The table lists 8 point defects in crystals that contain molybdenum. For each, it gives the maximum shift of a host atom and gap between filled and empty levels. All values were calculated with PBE+D3(BJ) in VASP.

<table>
<tr><th>crystal</th><th>crystal structure</th><th>defect</th><th>max. shift of a host atom (Å)</th><th>gap between filled and empty levels (eV)</th></tr>
<tr><td>W3MoS8</td><td>Pmm2</td><td>S-on-W antisite (site 2 of 3), cell of 24 atoms</td><td>0.064</td><td>0.1</td></tr>
<tr><td>WMoSe2S2</td><td>Cm</td><td>Mo-on-W antisite (next to 2 S and 4 Se), cell of 24 atoms</td><td>0.006</td><td>0.8</td></tr>
<tr><td>W2Mo2TeSe7</td><td>P3m1</td><td>Te interstitial, cell of 37 atoms</td><td>1.845</td><td>0.2</td></tr>
<tr><td>WMoTe2S2</td><td>P3m1</td><td>W vacancy, cell of 23 atoms</td><td>0.303</td><td>0.0</td></tr>
<tr><td>WMoSe4</td><td>P-6m2</td><td>Cu interstitial, cell of 25 atoms</td><td>0.219</td><td>0.0</td></tr>
<tr><td>Mo4Se3S5</td><td>Cm</td><td>Mo vacancy (site 1 of 4), cell of 23 atoms</td><td>0.489</td><td>0.1</td></tr>
<tr><td>MoSeS</td><td>P-6m2</td><td>Se interstitial, cell of 37 atoms</td><td>1.581</td><td>0.0</td></tr>
<tr><td>Mo4Se7S</td><td>P3m1</td><td>Mo vacancy (site 1 of 4), cell of 35 atoms</td><td>0.044</td><td>0.0</td></tr>
</table>

The top value of the maximum shift of a host atom belongs to the Te interstitial in W2Mo2TeSe7: 1.845 Å. The bottom value belongs to the Mo-on-W antisite in WMoSe2S2: 0.006 Å. The gap between filled and empty levels and the maximum shift of a host atom show no clear relation in this table.